## Electron affinity and band gap of single layers: Calculated Values

The electron affinity and band gap of 13 single layers were computed in SIESTA at the WC level and are listed here. The crystal structures were relaxed beforehand with PBEsol.

| crystal | electron affinity (eV) | band gap (eV) |
|---|---|---|
| WSe2 | 3.5 | 1.76 |
| SiP | 3.9 | 1.68 |
| W3MoSe8 | 3.7 | 1.67 |
| MoSe2 | 3.9 | 1.60 |
| WMo3Se8 | 3.8 | 1.60 |
| SiAs | 3.7 | 1.59 |
| BiSbTeS2 | 4.9 | 1.13 |
| Bi2Sb2Te2SeS3 | 4.9 | 1.05 |
| BiSbTeSeS | 4.8 | 1.02 |
| NiPO3 | 6.4 | 0.88 |
| Sn3Se4S2 | 5.2 | 0.88 |
| Ge3Sn3Se8S4 | 5.4 | 0.39 |
| ZrSnS4 | 6.3 | 0.16 |

NiPO3 has the largest electron affinity, 6.4 eV, while WSe2 has the smallest, 3.5 eV. Crystals with a larger band gap mostly have a smaller electron affinity. The tendency fails for SiP and SiAs. Although SiP has the larger band gap, 1.68 eV against 1.59 eV, its electron affinity of 3.9 eV is larger than the 3.7 eV of SiAs. For the rest of the table the mean electron affinity is 4.3 eV, compared with 5.6 eV for the 3 crystals that contain tin.